### Elastic constant C12, elastic constant C11 and Debye temperature, crystals that contain oxygen

10 crystals that contain oxygen with their elastic constant C12, elastic constant C11 and Debye temperature, calculated with PBEsol in GPAW.

```
crystal             C12 (GPa)  C11 (GPa)  elastic Debye temperature (K)
TiSnO3 (P4mm)              89      197.9                          370.9
AlAsO4 (I-4)              -10       54.2                          320.7
SrHf2SnO6 (P4/mmm)         90      385.1                          476.4
LuYO3 (P3m1)              155      267.0                          353.9
ZnSiO3 (R3c)              191      506.5                          828.0
CeO2 (fluorite)           113      361.6                          472.9
ZrCu2WO6 (R-3)            206      336.9                          395.8
GeO2 (P4_12_12)             2       40.9                          319.2
Al2Si2O7 (Fd-3m)          107      590.6                          825.2
MgZnO2 (P-4m2)             70      213.0                          461.8
```

Where Debye temperature is higher, elastic constant C11 is mostly higher as well. For TiSnO3 the Debye temperature is higher than for LuYO3 (370.9 K, 353.9 K), but the elastic constant C11 is lower (197.9 GPa, 267.0 GPa).